**A computational survey of volume per atom, density and density of states near the Fermi level in crystals that contain gold**

Using VASP at the TM level, we have calculated the volume per atom, density and density of states near the Fermi level of 9 crystals that contain gold. The results are collected in the table below. The mean atomic mass listed in the table is obtained from the composition alone and not from the calculations.

```
crystal                mean atomic mass (u)  volume per atom (Å³)  density (g/cm³)  DOS within 0.2 eV of the Fermi level (states/eV per atom)
AuSn4 (Ccce)                            134                  24.5            9.115                                                       0.44
In2Au2SnSb (P-4m2)                      144                  24.2            9.895                                                       0.39
AuSn (NiAs type)                        158                  22.4           11.701                                                       0.33
MgAuSb (half-Heusler)                   114                  22.2            8.560                                                       0.17
ZrAu (P4/nmm)                           144                  19.5           12.240                                                       0.53
NiCuAu2Sn2 (Immm)                       126                  17.2           12.123                                                       0.42
AuPd2Sn (P4/mmm)                        132                  16.5           13.266                                                       0.61
AuPd3 (Cmmm)                            129                  15.3           14.009                                                       1.46
VAu (P4/nmm)                            124                  15.2           13.509                                                       0.75
```

The highest density of states near the Fermi level in the table belongs to AuPd3 (1.46 states/eV per atom), and the lowest to MgAuSb (0.17 states/eV per atom). On the whole, the data show a positive tendency, with a higher density of states near the Fermi level mostly found alongside a higher density. One exception is AuSn relative to AuSn4. The density is 11.701 g/cm³ for AuSn and 9.115 g/cm³ for AuSn4, but the density of states near the Fermi level of AuSn, 0.33 states/eV per atom, is lower than the 0.44 states/eV per atom of AuSn4.